Using the unnamed code at the r2SCAN level, we computed the maximum zone-centre phonon frequency without LO shift and elastic constant C11 of 19 crystals of space group R3m. The table collects these results.

| crystal | max. phonon at Γ, no LO shift (cm⁻¹) | C11 (GPa) |
|---|---|---|
| GeTe | 158 | 92.0 |
| Hg2TeSe | 159 | 66.3 |
| Cd2TeSe | 173 | 68.7 |
| Zn2TeSe | 209 | 97.9 |
| WMoGe | 240 | 272.4 |
| V2MnCoBi2 | 300 | 190.1 |
| AlIn3Sb3P | 349 | 92.8 |
| ZnCdO2 | 577 | 155.3 |
| ZnBe3Te2S2 | 598 | 133.2 |
| Be3CdSeS3 | 623 | 133.6 |
| TaNbMoC2 | 626 | 496.9 |
| TiNbMoC2 | 627 | 469.1 |
| Al2PN | 658 | 213.4 |
| ZrVWC2 | 665 | 436.3 |
| HfVWC2 | 675 | 462.1 |
| TaVWC2 | 682 | 499.8 |
| TiVMoC2 | 683 | 467.7 |
| TiSiC2 | 767 | 360.4 |
| ZnSiN2 | 1025 | 353.6 |

Compare the maximum zone-centre phonon frequency without LO shift with the elastic constant C11: where one is higher, the other is usually higher too. ZnSiN2 and TaNbMoC2 go against this. The maximum zone-centre phonon frequency without LO shift is higher for ZnSiN2 (1025 cm⁻¹) than for TaNbMoC2 (626 cm⁻¹), whereas the elastic constant C11 of ZnSiN2, 353.6 GPa, is lower than that of TaNbMoC2, 496.9 GPa. A second exception is ZnBe3Te2S2 compared with WMoGe: the maximum zone-centre phonon frequency without LO shift of ZnBe3Te2S2 is higher (598 cm⁻¹ against 240 cm⁻¹), yet its elastic constant C11 is lower (133.2 GPa against 272.4 GPa). A clean trend appears in Zn2TeSe 97.9 GPa, Cd2TeSe 68.7 GPa, Hg2TeSe 66.3 GPa: with each step down the group, the elastic constant C11 falls. Not all of these crystals need be possible to make. The calculations do not settle that question, and some entries exist only on paper.